# Maximum atomic spin moment, change in volume per atom and distance to the site's neighbours for a set of silicon-doped crystals that contain sulfur

The values in the table below are the maximum atomic spin moment, change in volume per atom and distance to the site's neighbours of 6 silicon-doped crystals that contain sulfur, calculated with r2SCAN using VASP 6.6.1.

```
crystal  crystal structure                      defect  max. spin moment of an atom (μB)  change in volume (%)  mean distance to neighbours (Å)
CuCSN               P6_3mc  Si-doped, cell of 32 atoms                             0.124                   1.4                            1.640
LiZnPS4                I-4  Si-doped, cell of 35 atoms                             0.096                   0.6                            2.115
Li3SbS3                R-3  Si-doped, cell of 28 atoms                             0.266                   0.4                            2.151
BeS            zinc blende  Si-doped, cell of 54 atoms                             0.414                   0.8                            2.254
PtS               P4_2/mmc  Si-doped, cell of 32 atoms                             0.158                   0.3                            2.314
ZnS            zinc blende  Si-doped, cell of 32 atoms                             0.364                   1.2                            2.398
```

Si-doped BeS comes out with the largest maximum atomic spin moment in the table (0.414 μB), and Si-doped LiZnPS4 with the smallest maximum atomic spin moment (0.096 μB). The maximum atomic spin moment follows the distance to the site's neighbours fairly well, in the sense that crystals whose distance to the site's neighbours is larger mostly have a larger maximum atomic spin moment too. Not every pair fits, though. Si-doped LiZnPS4 has a distance to the site's neighbours of 2.115 Å and Si-doped CuCSN one of 1.640 Å, so Si-doped LiZnPS4 is the one with the larger distance to the site's neighbours, and still its maximum atomic spin moment of 0.096 μB is smaller than the 0.124 μB of Si-doped CuCSN.